### Computed distance to the site's neighbours, change in volume per atom and maximum gap near the Fermi level for point defects in crystals that contain tellurium

The table lists distance to the site's neighbours, change in volume per atom and maximum gap near the Fermi level for 17 point defects in crystals that contain tellurium. We compute all values with HSE06 in VASP 6.6.1.

| crystal | crystal structure | defect | mean distance to neighbours (Å) | change in volume (%) | max. gap near the Fermi level (eV) |
|---|---|---|---|---|---|
| Te | P3_121 | 11.1% Be | 2.40 | -4.9 | 0.560 |
| MgTe | wurtzite | 6.25% Be | 2.50 | -2.5 | 3.300 |
| Ag2HgSiTe2Se2 | C2 | Cu-doped, cell of 32 atoms | 2.59 | -2.1 | 0.847 |
| MgCu2GeTe4 | I-42m | 5% As | 2.43 | -1.7 | 0.854 |
| Ga2Te5 | I4/m | 12.5% Zn | 2.68 | -1.6 | 1.491 |
| BeTe | zinc blende | S-doped, cell of 54 atoms | 2.20 | -1.4 | 2.742 |
| AgInTe2 | P-4m2 | Ga-doped, cell of 32 atoms | 2.66 | -1.3 | 0.738 |
| PbTe | rock salt | Ni-doped, cell of 32 atoms | 3.02 | -1.2 | 1.355 |
| MgHgTe2 | I-42d | 25% Ag | 2.77 | -0.9 | 1.168 |
| Bi2TeO2 | I4/mmm | 25% Sb | 2.13 | -0.6 | 0.487 |
| ZnTe | zinc blende | 12.5% Cl | 2.65 | -0.2 | 1.251 |
| InCuTe2 | I-42d | 5% Bi | 2.75 | -0.2 | 0.743 |
| Mg2AlAgTe4 | I-42m | Sb-doped, cell of 40 atoms | 2.78 | 0.1 | 1.461 |
| VAg3Te4 | P-43m | 12.5% Bi | 2.78 | 0.2 | 0.928 |
| GaCuTe2 | I-42d | Ag-doped, cell of 40 atoms | 2.75 | 1.1 | 1.370 |
| Ga2CuAgTe2Se2 | C2 | I-doped, cell of 40 atoms | 2.85 | 1.4 | 1.019 |
| Cd4Te3S | Pmm2 | Cl-doped, cell of 32 atoms | 2.89 | 2.2 | 1.222 |

Cl-doped Cd4Te3S has the largest change in volume per atom in the table, at 2.2 %, and Te with 11.1% Be the smallest, at -4.9 %. The distance to the site's neighbours and the change in volume per atom tend to rise together here: a larger distance to the site's neighbours usually comes with a larger change in volume per atom. Not every pair follows the pattern. For Ni-doped PbTe and Ag-doped GaCuTe2, the distances to the site's neighbours are 3.02 Å and 2.75 Å, so Ni-doped PbTe has the larger distance to the site's neighbours, yet the changes in volume per atom are -1.2 % and 1.1 %, and the change in volume per atom of Ni-doped PbTe is the smaller one. A close match in distance to the site's neighbours (2.40 Å for Te with 11.1% Be, 2.43 Å for MgCu2GeTe4 with 5% As) goes with a clear difference in change in volume per atom (-4.9 % against -1.7 %).